The table lists the band gap, effective hole mass, mean nearest-neighbour distance and effective electron mass of 18 crystals of space group P3m1 that contain sulfur, calculated with PBE in VASP 6.6.1.

| crystal | band gap (eV) | hole mass (mₑ) | mean nearest-neighbour distance (Å) | electron mass (mₑ) |
|---|---|---|---|---|
| Mg6SeS5 | 2.69 | 0.73 | 2.47 | 0.25 |
| Mg3Zn2CdS6 | 1.91 | 0.64 | 2.42 | 0.20 |
| Mg3Zn3SeS5 | 1.74 | 0.45 | 2.41 | 0.20 |
| Zn7HgS8 | 1.54 | 0.39 | 2.37 | 0.16 |
| Zn6SeS5 | 1.47 | 0.42 | 2.37 | 0.15 |
| Mg6TeSe2S3 | 1.37 | 0.49 | 2.52 | 0.23 |
| Mg8TeSe3S4 | 1.29 | 0.47 | 2.52 | 0.23 |
| BeCd3SeS3 | 0.99 | 0.42 | 2.44 | 0.14 |
| ZnSn2S3 | 0.99 | 0.50 | 2.52 | 0.77 |
| Pb4Te2SeS | 0.98 | 0.67 | 2.98 | 0.57 |
| ZnPb2S3 | 0.96 | 0.71 | 2.58 | 0.56 |
| Zn5HgS6 | 0.89 | 0.52 | 2.37 | 0.14 |
| Zn5HgSe3S3 | 0.74 | 0.30 | 2.42 | 0.10 |
| HgPbS2 | 0.61 | 0.74 | 2.66 | 0.18 |
| Zn5SnSe3S3 | 0.56 | 0.49 | 2.44 | 0.84 |
| Zn5SnS6 | 0.48 | 0.56 | 2.39 | 0.92 |
| Be2Hg2SeS3 | 0.45 | 0.27 | 2.29 | 0.11 |
| ZnHgS2 | 0.37 | 0.17 | 2.44 | 0.06 |

The table shows no clear relation between band gap and effective hole mass. Of the crystals in the table, 5 contain magnesium. Their mean band gap is 1.80 eV, against 0.85 eV for the remaining crystals. The band gap is largest for Mg6SeS5 (2.69 eV) and smallest for ZnHgS2 (0.37 eV). Similar band gaps do not imply similar effective hole masses. BeCd3SeS3 has a band gap of 0.99 eV and Pb4Te2SeS one of 0.98 eV, yet their effective hole masses are 0.42 mₑ and 0.67 mₑ.